Listed are 9 point defects in crystals that contain bismuth together with their maximum gap near the Fermi level and maximum atomic spin moment. The numbers come from calculations with PBE, run in GPAW.

```
crystal    crystal structure                                                                defect  max. gap near the Fermi level (eV)  max. spin moment of an atom (μB)
AlFeBi2O6                 R3                             O vacancy (3-fold site), cell of 29 atoms                               0.609                               3.7
BiSbS3                     –     Sb-on-S antisite (next to 1 Bi and 2 Sb), sheet, cell of 20 atoms                               0.653                               0.1
BiFeO3                   R3c                                   Fe-on-Bi antisite, cell of 30 atoms                               0.690                               3.9
KBiTe2                  R-3m  As-doped, −0.8% biaxial strain in the (0001) plane, cell of 28 atoms                               1.000                               0.1
Cs2BiSbO4                 C2                                                               6.25% N                               1.684                               0.1
TiMoBi2O8                 C2                     Ti-on-Bi antisite (site 2 of 2), cell of 24 atoms                               1.725                               0.5
BiPO5                     Cc                                            Ge-doped, cell of 42 atoms                               1.769                               0.1
BiSbO4                  C2/c                                                              16.7% Pb                               1.837                               0.2
RbBiF6                   R-3   F vacancy, +2% biaxial strain in the (0001) plane, cell of 23 atoms                               3.420                               0.2
```

At 3.420 eV, the F vacancy in RbBiF6 tops the table in maximum gap near the Fermi level, while the O vacancy in AlFeBi2O6 sits at the bottom with 0.609 eV. There is no clear trend linking the maximum atomic spin moment to the maximum gap near the Fermi level in this set.